**Crystals that contain titanium, with calculated Fermi velocities**

Calculations with vdW-DF2 in SIESTA gave the Fermi velocities of 8 crystals that contain titanium, which are collected in the table. Structural relaxation had been carried out earlier with PBEsol, not with the method of these calculations. Mean atomic masses follow from the formulas alone and are not part of the computed results.

| crystal | structure | mean Fermi velocity (×10⁵ m/s) | mean atomic mass (u) |
|---|---|---|---|
| TiTa2 | P-3m1 | 3.050 | 136.59 |
| TiAgPt2 | P-6m2 | 4.789 | 136.47 |
| TiAg | P4/nmm | 4.023 | 77.87 |
| TiGe | P4/nmm | 4.415 | 60.25 |
| TiCu | P4/nmm | 3.814 | 55.71 |
| TiNi | P4/nmm | 2.172 | 53.28 |
| TiAl2Ag | P-6m2 | 3.745 | 52.43 |
| ZrTiN2 | R-3m | 6.421 | 41.78 |

No clear connection between the mean atomic mass and the Fermi velocity is apparent in these data. The mean atomic mass of TiTa2 is 136.59 u and that of TiAgPt2 is 136.47 u, almost equal. Their Fermi velocity, however, differs clearly: 3.050 ×10⁵ m/s against 4.789 ×10⁵ m/s. Among these crystals the Fermi velocity is highest for ZrTiN2 (6.421 ×10⁵ m/s) and lowest for TiNi (2.172 ×10⁵ m/s).